**Summary of densities of states near the Fermi level across crystals that contain carbon**

For 13 crystals that contain carbon, the table lists densities of states near the Fermi level. These are calculated values, obtained with PBEsol in VASP. These calculations start from structures relaxed earlier with PBE. The mean atomic mass follows from the formula alone and needs no calculation of this kind.

<table>
<tr><th>crystal</th><th>DOS within 0.2 eV of the Fermi level (states/eV per atom)</th><th>mean atomic mass (u)</th></tr>
<tr><td>Zr2TiC3 (Immm)</td><td>0.157</td><td>44.39</td></tr>
<tr><td>HfTaC2 (R-3m)</td><td>0.239</td><td>95.87</td></tr>
<tr><td>Ag6TeC (P-6m2)</td><td>0.270</td><td>98.35</td></tr>
<tr><td>Hf3CN2 (P-3m1)</td><td>0.271</td><td>95.92</td></tr>
<tr><td>Ag6SeC (P-6m2)</td><td>0.284</td><td>92.28</td></tr>
<tr><td>TiTaC2 (R-3m)</td><td>0.300</td><td>63.21</td></tr>
<tr><td>TaNb2C3 (Immm)</td><td>0.338</td><td>67.13</td></tr>
<tr><td>TiTaNb2C4 (P2/m)</td><td>0.349</td><td>57.83</td></tr>
<tr><td>Ti3CN2 (P-3m1)</td><td>0.390</td><td>30.60</td></tr>
<tr><td>Sc3CoC4 (Immm)</td><td>0.394</td><td>30.23</td></tr>
<tr><td>Ti4AlGeC2 (P-6m2)</td><td>0.396</td><td>39.39</td></tr>
<tr><td>NbGaGeC (P3m1)</td><td>0.475</td><td>61.82</td></tr>
<tr><td>NbCr3C4 (Pmmm)</td><td>0.841</td><td>37.12</td></tr>
</table>

The density of states near the Fermi level is highest for NbCr3C4, at 0.841 states/eV per atom, and lowest for Zr2TiC3, at 0.157 states/eV per atom. Broadly, the higher the mean atomic mass, the lower the density of states near the Fermi level, though the rule is not strict.

The trend breaks down for Ag6SeC and Zr2TiC3. Although Ag6SeC has the higher mean atomic mass of the two (92.28 u and 44.39 u), its density of states near the Fermi level is higher than that of Zr2TiC3 (0.284 states/eV per atom and 0.157 states/eV per atom). The mean density of states near the Fermi level is 0.501 states/eV per atom for the 4 crystals that contain niobium and 0.300 states/eV per atom for all the others.